Calculated values of density, formation energy and mean nearest-neighbour distance are given for 7 crystals of space group P-6m2 that contain vanadium. All calculations were carried out in UPET at the PET-OMat-S level.

| crystal | density (g/cm³) | formation energy (eV/atom) | mean nearest-neighbour distance (Å) |
|---|---|---|---|
| LiVNCl | 3.7 | -0.7333 | 2.2262 |
| Hf7V | 12.6 | 0.0976 | 3.0114 |
| BaV2PbSe6 | 6.2 | -0.8233 | 2.7073 |
| Zr7V | 6.4 | 0.1069 | 3.0484 |
| Ti7V | 4.8 | 0.0545 | 2.8261 |
| Ti6VSiC4 | 4.7 | -0.7011 | 2.2197 |
| Nb5VN6 | 7.8 | -1.0484 | 2.1946 |

The mean nearest-neighbour distance and the formation energy largely increase together: the higher the formation energy, the larger the mean nearest-neighbour distance in most cases. An exception to this tendency is Ti6VSiC4: its formation energy is higher than that of BaV2PbSe6 (-0.7011 eV/atom against -0.8233 eV/atom), yet its mean nearest-neighbour distance is smaller (2.2197 Å against 2.7073 Å).

Among the listed crystals, the formation energy of Zr7V is highest and that of Nb5VN6 is lowest, with 0.1069 eV/atom and -1.0484 eV/atom respectively. When one element is exchanged for the next heavier member of its group, as in Ti7V 0.0545 eV/atom, Zr7V 0.1069 eV/atom, Hf7V 0.0976 eV/atom, the formation energy increases at some steps and decreases at others.